We calculate the minimum direct gaps of 14 crystals of three elements with PBE in Quantum ESPRESSO and collect the values in the table below. Before these calculations, LDA relaxes the crystal structures. We obtain the mean atomic mass from the formula, not from the calculations.

| crystal | minimum direct gap (eV) | mean atomic mass (u) |
|---|---|---|
| MgSiN2 (R3m) | 1.78 | 20.10 |
| NaSnP (P6_3mc) | 1.37 | 57.56 |
| Hf3SnO8 (P3m1) | 3.98 | 65.18 |
| Zr2TiO6 (Immm) | 1.93 | 36.26 |
| TiGeO4 (Pmn2_1) | 1.76 | 30.75 |
| Si3SnO8 (P3m1) | 3.36 | 27.58 |
| SnAs2O7 (P2_1/c) | 2.29 | 38.05 |
| WAs2O7 (P2_1/c) | 2.85 | 44.57 |
| Zr2HfO6 (Immm) | 3.76 | 50.77 |
| Sc4InN5 (R-3m) | 1.39 | 36.47 |
| MgCdTe2 (P3m1) | 1.47 | 97.98 |
| B3PN2 (Imm2) | 0.57 | 15.24 |
| MgZnSe2 (P6_3mc) | 1.80 | 61.91 |
| Si5GeN8 (Pm) | 4.37 | 23.22 |

Of all entries, Si5GeN8 reaches the largest minimum direct gap (4.37 eV), while B3PN2 stays at the smallest (0.57 eV). The table reveals no clear link between the minimum direct gap and the mean atomic mass.